### Distance to the site's neighbours and change in volume per atom computed for a set of copper-doped crystals

Using PET-OMat-S in UPET 0.3.1, we computed the distance to the site's neighbours and change in volume per atom of 15 copper-doped crystals. The table summarizes these results.

\begin{tabular}{lrrrr}
\hline
crystal & crystal structure & defect & mean distance to neighbours (Å) & change in volume (\%) \\
\hline
MgZnO2 & Pmmm & Cu-doped, cell of 48 atoms & 2.16 & 0.09 \\
FeNiSi4 & R-3m & Cu-doped, cell of 24 atoms & 2.40 & 0.78 \\
Cs2MgZnF6 & Fm-3m & Cu-doped, cell of 40 atoms & 2.25 & 5.41 \\
CsMnF3 & cubic perovskite & Cu-doped, cell of 30 atoms & 2.19 & -1.00 \\
Co & fcc & Cu-doped, cell of 27 atoms & 2.51 & 0.19 \\
Mg2Ge & antifluorite & Cu-doped, cell of 48 atoms & 2.75 & -0.79 \\
Zn2TeS & R3m & Cu-doped, cell of 28 atoms & 2.47 & -1.17 \\
Mg3FeB8 & Cmmm & Cu-doped, cell of 24 atoms & 2.42 & -1.46 \\
Al3Ni2 & P-3m1 & Cu-doped, cell of 45 atoms & 2.58 & 0.36 \\
MgTiNi2Sb2 & I-42d & Cu-doped, cell of 24 atoms & 2.64 & 0.76 \\
MgZn3O4 & Pm & Cu-doped, cell of 32 atoms & 2.01 & -0.27 \\
AuPd & R-3m & Cu-doped, cell of 32 atoms & 2.81 & -1.05 \\
Fe3Co2Ni & P-3m1 & Cu-doped, cell of 36 atoms & 2.47 & 0.17 \\
ZrFe2 & cubic Laves & Cu-doped, cell of 24 atoms & 2.51 & -0.06 \\
MgZn3Cd2O6 & R3 & Cu-doped, cell of 24 atoms & 1.99 & -2.96 \\
\hline
\end{tabular}

- Among these crystals, the distance to the site's neighbours is largest for Cu-doped AuPd (2.81 Å). It is smallest for Cu-doped MgZn3Cd2O6 (1.99 Å).
- Knowing the distance to the site's neighbours of a crystal here does not indicate its change in volume per atom in any clear way.
- We separate the 3 crystals that contain oxygen from the rest. Their mean distance to the site's neighbours is 2.05 Å, against 2.50 Å for the others.